Basal-plane products of resistivity and mean free path of crystals of space group R-3m, calculated

The table gives basal-plane products of resistivity and mean free path of 12 crystals of space group R-3m. These are calculated values, obtained with PBEsol in VASP. Mean atomic mass is included for reference. It is derived from the formula alone.

| crystal | mean atomic mass (u) | basal-plane product of resistivity and mean free path (×10⁻¹⁶ Ω m²) |
|---|---|---|
| IrRu | 147 | 3.899 |
| GaHgTe2 | 131 | 19.794 |
| Zn3In2 | 85 | 9.584 |
| ScHfN2 | 63 | 10.379 |
| Ga2AsP | 61 | 8.294 |
| Sc | 45 | 13.126 |
| AlNi | 43 | 11.143 |
| ScZrN2 | 41 | 10.265 |
| ZnBe | 37 | 15.662 |
| Ti2Al3 | 35 | 7.278 |
| Al3Ni | 35 | 11.155 |
| ScTiN2 | 30 | 9.937 |

The basal-plane product of resistivity and mean free path of GaHgTe2 is the largest in the set (19.794 ×10⁻¹⁶ Ω m²). The basal-plane product of resistivity and mean free path of IrRu is the smallest (3.899 ×10⁻¹⁶ Ω m²). No clear link between the basal-plane product of resistivity and mean free path and the mean atomic mass appears in these results.